The lattice parameter a and density of crystals with the Heusler structure that contain indium

This table brings together 11 crystals with the Heusler structure that contain indium and their lattice parameter a and density. The numbers come from PET-OMat-S calculations run in UPET. Keep in mind that the mean atomic mass column is taken from the formula, not from the calculations.

```
crystal,a (Å),mean atomic mass (u),density (g/cm³)
LuInAu2,6.899,170.93,13.83
InAuSn2,7.357,137.30,9.16
LuInAg2,6.906,126.38,10.20
TmInAg2,6.936,124.87,9.94
Sr2LaIn,8.491,107.24,4.65
LuInCu2,6.536,104.22,9.92
LiInAg2,6.652,84.38,7.62
InNi2Ge,6.125,76.21,8.81
MnInCu2,6.183,74.21,8.34
MnInNi2,6.041,71.79,8.65
Li2NdIn,7.009,68.23,5.27
```

If you sort the crystals by mean atomic mass, the density generally climbs along with it, if not at every single step. Not every crystal fits, though. Sr2LaIn has a higher mean atomic mass than MnInNi2 (107.24 u against 71.79 u), yet a lower density (4.65 g/cm³ against 8.65 g/cm³).

Sr2LaIn has heavier atoms than MnInNi2, but they also take up more room, 38.26 Å³ per atom compared with 13.78 Å³. Density is mean atomic mass over volume per atom, so this larger volume is what makes Sr2LaIn the less dense crystal. Comparing InAuSn2 with TmInAg2 gives a further exception. Although InAuSn2 has the higher mean atomic mass of the two (137.30 u versus 124.87 u), its density is lower: 9.16 g/cm³ for InAuSn2 and 9.94 g/cm³ for TmInAg2. Although the atoms of InAuSn2 are heavier than those of TmInAg2, InAuSn2 is the less dense of the two. This is because each atom occupies more space, 24.89 Å³ compared with 20.85 Å³. Density is mean atomic mass over volume per atom, so the volume wins out here. Taking the 3 crystals that contain lutetium on their own, their density averages 11.32 g/cm³. For the remaining crystals the mean is 7.80 g/cm³. No crystal here goes above the density of LuInAu2, which is 13.83 g/cm³, or below that of Sr2LaIn, which is 4.65 g/cm³.